Point defects in crystals that contain oxygen: calculated gap between filled and empty levels and defect formation energy

This table collects the calculated gap between filled and empty levels and defect formation energy of 10 point defects in crystals that contain oxygen. GPAW serves for all calculations, which use PBE.

| crystal | crystal structure | defect | gap between filled and empty levels (eV) | defect formation energy (eV) |
|---|---|---|---|---|
| Na2NbSbO6 | R3 | Sb-on-Nb antisite, cell of 40 atoms | 2.78 | 4.181 |
| MgO | P6_3/mmc | O vacancy, cell of 31 atoms | 1.79 | 6.250 |
| Rb2Hf2O5 | P4/mmm | O vacancy (6-fold site), cell of 35 atoms | 1.33 | 6.266 |
| ZnO | rock salt | O vacancy, cell of 31 atoms | 1.22 | 1.353 |
| Mg2CdO3 | I-4m2 | O vacancy (next to 4 Mg), cell of 29 atoms | 0.32 | 5.662 |
| HfTiO4 | P2_1 | O vacancy (site 3 of 4), cell of 23 atoms | 0.03 | 5.324 |
| Zr2HfTiO8 | I-4 | Cu interstitial, cell of 25 atoms | 0.02 | 4.357 |
| AlInO3 | R3c | H interstitial, cell of 41 atoms | 0.00 | 1.913 |
| ScAlCu2O4 | P2/m | Cu vacancy (site 2 of 2), cell of 31 atoms | 0.00 | 0.923 |
| ScIn3O6 | R3 | In vacancy (site 3 of 3), cell of 29 atoms | 0.00 | 8.018 |

Across the table, the defect formation energy gives no clear indication of the gap between filled and empty levels. All defects are neutral, and their energies refer to atoms exchanged with the pure elements.